For 11 point defects in crystals that contain tin, the substitution energy and density of states near the Fermi level were calculated at the PBEsol level using VASP 6.6.1. The results are collected in the following table.

```
crystal,crystal structure,defect,substitution energy (eV),DOS within 0.4 eV of the Fermi level (states/eV per atom)
SiSn,P3m1,"Ga-doped, cell of 24 atoms",-0.132,0.16
Si2GeSnC2,Imm2,"B-doped, cell of 30 atoms",0.633,0.20
Si4GeSn2C5,Pm,"Bi-doped, cell of 24 atoms",0.824,0.14
Si5Ge5SnC,Pm,"In-doped, cell of 24 atoms",-0.693,0.12
Si5Sn,P-3m1,"Al-doped, cell of 36 atoms",0.392,0.12
GeSn,R-3m,"Mn-doped, cell of 28 atoms",1.007,0.20
Zr3Sn,Pm-3n,"W-doped, cell of 32 atoms",1.320,1.26
Zr2Hf3Sn,Pmm2,"Sc-doped, cell of 24 atoms",-0.015,0.94
Si3Ge4Sn,P3m1,"P-doped, cell of 32 atoms",0.423,0.14
Ge7Sn,R3m,"Ga-doped, cell of 32 atoms",-0.280,0.10
AuSn,NiAs type,"Ge-doped, cell of 32 atoms",0.831,0.36
```

As a rule, though not without exception, a crystal with a higher density of states near the Fermi level also has a higher substitution energy. The trend does not hold for every pair. Sc-doped Zr2Hf3Sn has the higher density of states near the Fermi level (0.94 states/eV per atom against 0.14 states/eV per atom), yet its substitution energy is lower than that of Bi-doped Si4GeSn2C5 (-0.015 eV against 0.824 eV).

All defects are taken as neutral. Their energies are given for exchange of atoms with the pure elements.